## The shear modulus, mean nearest-neighbour distance and bulk modulus of crystals of space group I-4m2

The shear modulus, mean nearest-neighbour distance and bulk modulus of 9 crystals of space group I-4m2 are given in the table below. None of these values is measured: each was calculated with SevenNet-0 in SevenNet.

\begin{tabular}{lrrr}
\hline
crystal & shear modulus (GPa) & mean nearest-neighbour distance (Å) & bulk modulus (GPa) \\
\hline
SiGeSn2O8 & 77.69 & 1.7750 & 183.7 \\
Hf2SiSnO8 & 61.55 & 1.8527 & 195.4 \\
MgZn4O5 & 38.52 & 2.0005 & 126.0 \\
LiFeSnO4 & 35.74 & 2.0591 & 110.2 \\
Zn3Se2S & 24.52 & 2.4303 & 62.4 \\
Sc2GeTe4 & 20.18 & 2.9095 & 39.3 \\
Cd3Se2S & 13.84 & 2.6360 & 47.1 \\
In2BAs2P & 11.10 & 2.3411 & 58.5 \\
Hg3Se2S & 9.95 & 2.6632 & 43.5 \\
\hline
\end{tabular}

There is a general tendency for the bulk modulus to be lower where the mean nearest-neighbour distance is larger. Hf2SiSnO8 goes against this. Its mean nearest-neighbour distance is larger than that of SiGeSn2O8 (1.8527 Å against 1.7750 Å), yet its bulk modulus is higher (195.4 GPa against 183.7 GPa). For the 4 crystals that contain oxygen, the average bulk modulus comes to 153.8 GPa, against 50.2 GPa for the remaining crystals. The bulk modulus is highest for Hf2SiSnO8, at 195.4 GPa, and lowest for Sc2GeTe4, at 39.3 GPa.

This type of calculation does not establish that every crystal listed can be made. Some of them exist only on paper.